# Mean nearest-neighbour distance and minimum optical phonon frequency for a set of crystals of space group Fm-3m that contain oxygen

Each of the 12 crystals of space group Fm-3m that contain oxygen below was calculated with MACE-MPA-0 in MACE 0.3.16, and the table gives the resulting mean nearest-neighbour distance and minimum optical phonon frequency.

\begin{tabular}{lrr}
\hline
crystal & mean nearest-neighbour distance (Å) & min. optical phonon at Γ (cm⁻¹) \\
\hline
NaScZr2O6 & 2.244 & -319.00 \\
HfTiGe2O6 & 2.131 & -247.35 \\
La2ScGaO6 & 2.132 & -244.89 \\
ZrSn2PbO6 & 2.270 & -231.90 \\
SrCaRu2O6 & 2.144 & -230.01 \\
LaYTi2O6 & 2.127 & -218.37 \\
Sr2CdOsO6 & 2.163 & -188.84 \\
CaLaTa2O6 & 2.190 & -173.16 \\
ZrSnPb2O6 & 2.245 & -166.44 \\
HfRuSn2O6 & 2.174 & -156.77 \\
Ba2CaWO6 & 2.205 & -90.01 \\
Mg6MnO8 & 2.042 & 175.37 \\
\hline
\end{tabular}

The mean nearest-neighbour distance ranges from 2.042 Å for Mg6MnO8 up to 2.270 Å for ZrSn2PbO6. Knowing the mean nearest-neighbour distance of a crystal in this set says little about its minimum optical phonon frequency.

In the table of phonon frequencies, a negative value stands for an imaginary frequency. Where one appears, the structure is not stable in this form.